The density, volume per atom and formation energy shown below were computed for 10 crystals that contain tin using rev-vdW-DF2 in VASP.

| crystal | structure | density (g/cm³) | volume per atom (Å³) | formation energy (eV/atom) |
|---|---|---|---|---|
| ZrMo2SnS8 | P2 | 4.52 | 20.2 | −0.84 |
| Sn2SbS2Cl3 | Cmc2_1 | 3.92 | 28.1 | −0.77 |
| TiVSnSe6 | P3m1 | 5.64 | 22.6 | −0.67 |
| MgSn5S6 | P4mm | 4.51 | 24.9 | −0.58 |
| Ge2Sn2TeS3 | Pm | 5.01 | 25.1 | −0.36 |
| Sn2Sb4Te5S3 | Pm | 5.81 | 29.8 | −0.23 |
| MoSn3Se8 | Pmm2 | 6.16 | 24.3 | −0.20 |
| Ge2Sn2Te3Se | Pm | 6.05 | 29.0 | −0.19 |
| SiSn3C2 | P3m1 | 5.93 | 19.1 | 0.47 |
| Ge3Sn3Pb5C5 | P3m1 | 7.78 | 22.3 | 0.93 |

- The highest density in the table belongs to Ge3Sn3Pb5C5 (7.78 g/cm³), and the lowest to Sn2SbS2Cl3 (3.92 g/cm³).
- In most cases, a crystal with a higher density than another also has a higher formation energy.
- An example of an exception is provided by MoSn3Se8 and SiSn3C2. The density is higher for MoSn3Se8 (6.16 g/cm³) than for SiSn3C2 (5.93 g/cm³), but the formation energy is lower for MoSn3Se8, at −0.20 eV/atom against 0.47 eV/atom.
- If we separate the 5 crystals that contain sulfur from the rest, their mean density is 4.75 g/cm³, against 6.31 g/cm³ for the others.